We calculated the net spin moment per atom and formation energy of 11 crystals of three elements with PBE+U in VASP and list the results below. Unlike the other columns, the mean atomic mass comes from the formula, not from the calculations.

| crystal | net moment per atom (μB) | formation energy (eV/atom) | mean atomic mass (u) |
|---|---|---|---|
| Mn2SbO6 (P4_2/mnm) | 0.78 | -1.897 | 36.4 |
| Mn3Bi2O8 (Cmce) | 0.85 | -1.783 | 54.7 |
| Rb3Mn2O4 (Cmcm) | 0.78 | -1.704 | 47.8 |
| Co2SnO4 (Imma) | 0.00 | -1.657 | 42.9 |
| NiCu5F8 (R-3m) | 0.21 | -1.512 | 37.7 |
| Co5HgO8 (F-43m) | 0.21 | -1.211 | 44.5 |
| GdAlAu (Pnma) | 2.44 | -0.765 | 127.1 |
| Gd4Ni13B4 (Cmmm) | 1.34 | -0.349 | 68.3 |
| Eu2TlNi2 (P4/mbm) | 2.81 | -0.128 | 125.1 |
| GdCo12C6 (R-3m) | 0.24 | 0.053 | 49.3 |
| Eu3Ag8B6 (Fmmm) | 1.27 | 0.338 | 81.4 |

No crystal in the table exceeds Eu2TlNi2 in net spin moment per atom, at 2.81 μB, and none falls below Co2SnO4, at 0.00 μB. Crystals with a larger net spin moment per atom tend to have a higher mean atomic mass as well. Mn2SbO6 is an exception: its net spin moment per atom is larger than that of Co5HgO8 (0.78 μB against 0.21 μB), yet its mean atomic mass is lower (36.4 u against 44.5 u). Averaged over the 3 crystals that contain cobalt, the net spin moment per atom is 0.15 μB, against 1.31 μB for the rest.